**Data on Young's modulus and elastic constant C13 for crystals that contain yttrium**

Using VASP 6.6.1 at the PBE level, we calculated the Young's modulus and elastic constant C13 of 13 crystals that contain yttrium. The table summarizes the results.

| crystal | structure | Young's modulus (GPa) | C13 (GPa) |
|---|---|---|---|
| LiYSO | P3m1 | 72.2 | 22.2 |
| YAgSe2 | P3m1 | 29.8 | 31.1 |
| Y2MgS4 | P-6m2 | 23.2 | 37.3 |
| YGaO3 | P3m1 | 105.4 | 42.9 |
| LaYO3 | P3m1 | 85.0 | 79.0 |
| YAlN2 | R3m | 64.7 | 82.1 |
| YInN2 | P3m1 | 102.4 | 87.3 |
| YScN2 | P4/mmm | 317.1 | 89.6 |
| YInN2 | P4/mmm | 243.1 | 94.0 |
| YGaN2 | P4/mmm | 243.5 | 97.1 |
| YAlN2 | P4/mmm | 313.7 | 98.7 |
| LaYGa2O6 | P4/mmm | 245.8 | 111.4 |
| YSc2InN4 | I4/mmm | 279.7 | 115.1 |

Crystals with a higher Young's modulus tend to have a higher elastic constant C13 as well. YScN2 departs from this trend: its Young's modulus of 317.1 GPa exceeds the 245.8 GPa of LaYGa2O6, yet its elastic constant C13 of 89.6 GPa is lower than the 111.4 GPa of LaYGa2O6.

Along the series YAlN2 (P4/mmm) 98.7 GPa, YGaN2 97.1 GPa, YInN2 (P4/mmm) 94.0 GPa, where one element moves down its group, the elastic constant C13 falls at each step. Averaged over the 7 crystals that contain nitrogen, the elastic constant C13 is 94.8 GPa. The remaining crystals average 54.0 GPa. The elastic constant C13 spans from 22.2 GPa for LiYSO to 115.1 GPa for YSc2InN4.